**Maximum shift of a host atom and gap between filled and empty levels of point defects in crystals that contain sulfur, calculated values**

The table below gives the maximum shift of a host atom and gap between filled and empty levels of 6 point defects in crystals that contain sulfur, all calculated with PBE in GPAW.

| crystal | crystal structure | defect | max. shift of a host atom (Å) | gap between filled and empty levels (eV) |
|---|---|---|---|---|
| Ga2SeS | – | S-on-Se antisite, sheet, cell of 32 atoms | 0.040 | 2.01 |
| WSeS | – | Se-on-S antisite, sheet, cell of 36 atoms | 0.047 | 1.70 |
| ZnAl2S4 | spinel | Al vacancy, cell of 27 atoms | 0.205 | 0.00 |
| Ge2TeS | Cm | Te-on-S antisite, cell of 36 atoms | 0.217 | 0.55 |
| ZnHgTeS | R3m | Hg vacancy, cell of 27 atoms | 0.225 | 0.00 |
| HfAg2WS6 | R3 | Li interstitial, cell of 31 atoms | 0.296 | 0.00 |

Crystals with a larger gap between filled and empty levels mostly have a smaller maximum shift of a host atom, though not without exceptions. An exception is the Te-on-S antisite in Ge2TeS: its gap between filled and empty levels is larger than that of the Al vacancy in ZnAl2S4 (0.55 eV against 0.00 eV), yet its maximum shift of a host atom is larger (0.217 Å against 0.205 Å).